### Sheets that contain tellurium: effective hole mass and band gap

For 8 sheets that contain tellurium, the effective hole mass and band gap were computed with LDA, using GPAW 26.7.0. The results are given in the table. We took the structures as relaxed with rev-vdW-DF2 and did not relax them again.

| crystal | form | hole mass (mₑ) | band gap (eV) |
|---|---|---|---|
| ZnSnTe2 | 2 layers | 0.2 | 0.339 |
| Sn2TeSe | single layer | 0.1 | 0.406 |
| Ge2TeSe | 3 layers | 0.3 | 0.428 |
| MoTeSe | 3 layers | 0.8 | 0.482 |
| Sn4Te2SeS | single layer | 0.3 | 0.580 |
| As4Te3S3 | single layer | 0.3 | 0.939 |
| Ge4TeSeS2 | single layer | 0.4 | 1.112 |
| WTeSe | 2 layers | 0.5 | 1.117 |

The band gap and the effective hole mass tend to go together in this table: a larger band gap usually comes with a larger effective hole mass. The trend does not hold for As4Te3S3 and MoTeSe. The band gap is 0.939 eV for As4Te3S3 and 0.482 eV for MoTeSe, while the effective hole mass is 0.3 mₑ and 0.8 mₑ respectively, so the effective hole mass of As4Te3S3 is smaller. If we separate out the 3 crystals that contain tin, their mean effective hole mass comes to 0.2 mₑ, against 0.5 mₑ for the rest.